# Table of densities of states near the Fermi level for crystals that contain carbon

The table lists the densities of states near the Fermi level of 10 crystals that contain carbon, calculated with LDA in GPAW 26.7.0. These calculations use structures previously relaxed with PBEsol. The mean atomic mass needs no calculation beyond the formula.

```
crystal  structure  DOS within 0.2 eV of the Fermi level (states/eV per atom)  mean atomic mass (u)
Si4GeC          Cm                                                       0.08                  32.8
Si5C          P3m1                                                       0.14                  25.4
ZrHf2C3      P-3m1                                                       0.14                  80.7
Ta2C     CdI2 type                                                       0.24                 124.6
Zn4CI4      I4/mmm                                                       0.30                  86.8
TaC      rock salt                                                       0.31                  96.5
CrMoCN       P-6m2                                                       0.38                  43.5
HfMoSiC        R3m                                                       0.44                  78.6
CoNiC4        R-3m                                                       0.54                  27.6
Nb2VWC4       Pmm2                                                       0.68                  58.6
```

Here the mean atomic mass says little about the density of states near the Fermi level. The highest density of states near the Fermi level in the table belongs to Nb2VWC4, 0.68 states/eV per atom, the lowest to Si4GeC, 0.08 states/eV per atom.